The entries in the table are the Fermi velocities of 15 crystals of space group P-3m1, computed with r2SCAN in GPAW. No calculation enters the mean atomic mass. It follows from the formula of each crystal.

| crystal | mean Fermi velocity (×10⁵ m/s) | mean atomic mass (u) |
|---|---|---|
| VMoN2 | 4.9 | 43.73 |
| GaAuS2 | 3.5 | 82.70 |
| HfMoN2 | 4.0 | 75.61 |
| GaAuSe2 | 5.3 | 106.16 |
| AlAuTe2 | 6.2 | 119.79 |
| AlBAs2 | 9.3 | 46.91 |
| ZrHfN2 | 4.5 | 74.43 |
| ZnAl2 | 13.4 | 39.78 |
| CoPdSn2 | 6.7 | 100.69 |
| HfCrN2 | 5.2 | 64.62 |
| CoAgSn2 | 5.8 | 101.06 |
| Al3Co | 5.3 | 34.97 |
| NiCuSb2 | 7.7 | 91.44 |
| GaAuTe2 | 7.3 | 130.47 |
| Cd2NF | 2.1 | 64.46 |

Knowing the Fermi velocity of a crystal in this table tells us little about its mean atomic mass. The Fermi velocity ranges from 2.1 ×10⁵ m/s for Cd2NF to 13.4 ×10⁵ m/s for ZnAl2. The mean Fermi velocity is 8.6 ×10⁵ m/s for the 4 crystals that contain aluminium and 5.2 ×10⁵ m/s for all other crystals in the table.